**Band gap and ionisation energy of films that contain oxygen: calculated values**

This table gathers band gap and ionisation energy for 8 films that contain oxygen. All of them came from PBEsol+D3(BJ) calculations run in Quantum ESPRESSO. All crystal structures had been relaxed beforehand using PBEsol.

```
crystal         crystal structure                     film  band gap (eV)  ionisation energy (eV)
K2SCl2O5(010)                   –   11 Å, S at the surface            3.5                   6.309
In2O3(0001)                  R-3c                   14.6 Å            1.2                   6.403
SnO2(001)                  rutile                    8.0 Å            0.6                   6.465
K2SeCl2O5(010)                  –  11 Å, Se at the surface            2.4                   5.932
ZnCdO2(11-20)                P3m1                   10.1 Å            0.7                   5.768
Cs2O(001)                    Pnnm                   10.5 Å            0.4                   1.678
SiGeO4(001)                P2_1/c                    4.7 Å            4.3                   8.222
KClO3(010)                      –   11 Å, O at the surface            5.1                   6.751
```

At one end of the range was SiGeO4(001), with an ionisation energy of 8.222 eV. At the other was Cs2O(001), with 1.678 eV. Broadly, the crystals with the larger band gaps were also those with the higher ionisation energies. The tendency did not hold for K2SeCl2O5(010) and SnO2(001). Although K2SeCl2O5(010) had the larger band gap, 2.4 eV against 0.6 eV, its ionisation energy was lower (5.932 eV against 6.465 eV).